# Calculated ionisation energy and band gap for sheets that contain tungsten

So what's in the table: 6 sheets that contain tungsten, with ionisation energy and band gap for each, worked out using r2SCAN+rVV10 in the unnamed plane-wave code.

```
crystal                form  ionisation energy (eV)  band gap (eV)
ZnWO4              3 layers                   7.906           3.60
WS2      parallel, S over S                   5.731           1.75
Ag2WSe4            2 layers                   5.368           1.22
WMoSe4             2 layers                   5.309           1.36
WMoTe4         single layer                   4.983           1.17
WTe2               4 layers                   4.815           1.06
```

In most cases, a crystal with a larger band gap also has a higher ionisation energy. It doesn't hold for WMoSe4 compared with Ag2WSe4. Its band gap is larger (1.36 eV against 1.22 eV), yet its ionisation energy, at 5.309 eV, is lower than that of Ag2WSe4, at 5.368 eV. ZnWO4 has the highest ionisation energy here, 7.906 eV. At the other end is WTe2, with 4.815 eV.